I calculated the formation energy, band gap, density and mean nearest-neighbour distance of 12 crystals that contain titanium with r2SCAN+D3(BJ) in the unnamed code, and the table below lists the results.

| crystal | formation energy (eV/atom) | band gap (eV) | density (g/cm³) | mean nearest-neighbour distance (Å) |
|---|---|---|---|---|
| NaTi2HO5 (Cm) | −2.6422 | 0.54 | 3.3 | 1.702 |
| Na2La2Ti3O10 (I4/mmm) | −3.3325 | 2.59 | 5.0 | 1.996 |
| TiSn3O8 (Immm) | −2.2545 | 2.50 | 6.3 | 1.998 |
| Hf3TiO8 (Immm) | −3.6602 | 3.04 | 8.2 | 2.011 |
| NaTiWO4 (P3m1) | −2.2868 | 0.00 | 7.1 | 2.058 |
| SrTiO3 (R3c) | −3.5093 | 2.45 | 5.2 | 2.058 |
| HfTi3N4 (I4/mmm) | −1.9845 | 0.00 | 7.9 | 2.138 |
| Ti4BrN4Cl3 (Fmm2) | −1.8181 | 0.89 | 3.5 | 2.155 |
| TiS5 (Cmcm) | −0.7638 | 0.00 | 2.9 | 2.249 |
| Ti4Te3Se5 (Pm) | −0.9886 | 0.00 | 5.5 | 2.615 |
| LiTi2Ag (P4mm) | −0.0008 | 0.00 | 5.3 | 2.730 |
| Ti2In (P6_3/mmc) | −0.2036 | 0.00 | 6.5 | 2.751 |

On the whole, the mean nearest-neighbour distance is larger where the formation energy is higher. An exception I find is NaTi2HO5, whose formation energy (−2.6422 eV/atom) is higher than that of Hf3TiO8 (−3.6602 eV/atom) while its mean nearest-neighbour distance (1.702 Å) is smaller than that of Hf3TiO8 (2.011 Å). In this set the mean nearest-neighbour distance is smallest for NaTi2HO5 (1.702 Å) and largest for Ti2In (2.751 Å).